Calculated effective hole mass, effective electron mass and band gap of crystals of three elements

These are calculated values, not measured ones: effective hole mass, effective electron mass and band gap for 8 crystals of three elements, computed with PBEsol using VASP.

```
crystal   structure  hole mass (mₑ)  electron mass (mₑ)  band gap (eV)
CaBeO4       P2_1/c            2.34               1.425           2.24
SrSn6N8        Imm2            1.91               0.517           1.52
GeSb2O6       P-31m            0.62               0.467           1.42
CaLi6Cl8      Fm-3m            1.15               0.451           5.94
HgPb3S4        P3m1            0.64               0.195           0.61
MgZn5O6        P3m1            0.58               0.178           0.93
Ga3InP4         R3m            0.22               0.116           1.01
Mg4HgTe5        R3m            0.21               0.094           0.76
```

There is a tendency for the effective hole mass to be larger where the effective electron mass is larger. Compare GeSb2O6 with CaLi6Cl8: at 0.467 mₑ against 0.451 mₑ, the effective electron mass of GeSb2O6 is larger, while its effective hole mass of 0.62 mₑ is smaller than the 1.15 mₑ of CaLi6Cl8.

Measured band gaps are usually larger than those calculated with PBEsol.